Data set: density of states near the Fermi level and lattice parameter a of crystals with the cubic perovskite structure that contain oxygen

For 11 crystals with the cubic perovskite structure that contain oxygen, we report the density of states near the Fermi level and lattice parameter a as obtained from calculations with r2SCAN, run in VASP. No calculation is needed for the mean atomic mass, which is obtained from the composition given by the formula.

| crystal | DOS within 0.2 eV of the Fermi level (states/eV per atom) | mean atomic mass (u) | a (Å) |
|---|---|---|---|
| MgVO3 | 0.310 | 24.65 | 3.728 |
| LaFeO3 | 0.297 | 48.55 | 3.892 |
| BaCrO3 | 0.702 | 47.46 | 3.921 |
| MgTaO3 | 0.290 | 50.65 | 3.973 |
| SrWO3 | 0.326 | 63.89 | 3.991 |
| CaTaO3 | 0.230 | 53.80 | 3.998 |
| SrTaO3 | 0.229 | 63.31 | 4.038 |
| TaPbO3 | 0.420 | 87.23 | 4.049 |
| LaNbO3 | 0.475 | 55.96 | 4.050 |
| BaTaO3 | 0.235 | 73.26 | 4.096 |
| BaBiO3 | 0.153 | 78.86 | 4.378 |

The lattice parameter a is largest for BaBiO3, with 4.378 Å, and smallest for MgVO3, with 3.728 Å. A higher mean atomic mass mostly goes together with a larger lattice parameter a in this set, with some exceptions. Set against LaNbO3, SrWO3 breaks the pattern: with 63.89 u its mean atomic mass is higher than the 55.96 u of LaNbO3, but with 3.991 Å its lattice parameter a is smaller than the 4.050 Å of LaNbO3. Another case of this kind involves TaPbO3 and BaTaO3. With 87.23 u, the mean atomic mass of TaPbO3 is higher than the 73.26 u found for BaTaO3, and yet the lattice parameter a of TaPbO3 (4.049 Å) is smaller than that of BaTaO3 (4.096 Å). The lattice parameter a increases throughout the series MgTaO3 3.973 Å, CaTaO3 3.998 Å, SrTaO3 4.038 Å, BaTaO3 4.096 Å, in which only one element changes, going down its group. Taken together, the 3 crystals in the table that contain barium reach a mean lattice parameter a of 4.132 Å, while the others average 3.965 Å.